This table holds calculated change in volume per atom and distance to the site's neighbours for 12 indium-doped crystals. The method was PET-OMAD-S+D3(BJ), and the program was UPET.

| crystal | crystal structure | defect | change in volume (%) | mean distance to neighbours (Å) |
|---|---|---|---|---|
| WMoS4 | R3m | In-doped, cell of 24 atoms | 2.851 | 2.5177 |
| Cu2ZnSnS4 | I-42m | In-doped, cell of 32 atoms | 2.145 | 2.4727 |
| YGa3N4 | P3m1 | In-doped, cell of 32 atoms | 1.956 | 2.1379 |
| ZnCu2GeS4 | Pmn2_1 | In-doped, cell of 32 atoms | 1.635 | 2.4274 |
| Al2GaN3 | P3m1 | In-doped, cell of 48 atoms | 1.457 | 2.0741 |
| AlP | zinc blende | In-doped, cell of 32 atoms | 1.269 | 2.4985 |
| GeSn3O8 | Cmmm | In-doped, cell of 24 atoms | 1.226 | 2.1232 |
| Zn3Cd2Se4S | R3m | In-doped, cell of 40 atoms | 0.351 | 2.5035 |
| Hg2TeSe | R3m | In-doped, cell of 28 atoms | 0.346 | 2.6759 |
| Ge5Sn3 | P3m1 | In-doped, cell of 32 atoms | -0.141 | 2.5652 |
| Sc2CdO4 | R3m | In-doped, cell of 28 atoms | -0.281 | 2.0890 |
| Ba2HfPbO6 | P4/mmm | In-doped, cell of 40 atoms | -0.593 | 2.1216 |

The table shows no clear tendency connecting change in volume per atom with distance to the site's neighbours.